## Computed lattice parameters a for crystals of space group P-6m2 that contain selenium

In VASP, with r2SCAN+rVV10, the lattice parameters a were calculated for 14 crystals of space group P-6m2 that contain selenium, and the table reports the results. From the formula alone follows the mean atomic mass, which is therefore not a calculated quantity.

| crystal | a (Å) | mean atomic mass (u) |
|---|---|---|
| CdPbSe2 | 4.2936 | 119 |
| CdSnSe2 | 4.2108 | 97 |
| CdGeSe2 | 4.1183 | 86 |
| GaInSe2 | 3.8809 | 86 |
| SnPbSeS | 3.8568 | 109 |
| GaSe | 3.7578 | 74 |
| Al2SeS | 3.6524 | 41 |
| TaSnSe4 | 3.5950 | 103 |
| TaPt2MoSe8 | 3.4565 | 108 |
| TaInSe2 | 3.4204 | 113 |
| NbMoSe4 | 3.3928 | 84 |
| TaMoSe4 | 3.3854 | 99 |
| NbW3Se8 | 3.3437 | 106 |
| WMoSe4 | 3.3034 | 99 |

In this table, the mean atomic mass and the lattice parameter a show no clear relation. On average, the lattice parameter a is 4.2076 Å for the 3 crystals that contain cadmium and 3.5496 Å for the rest.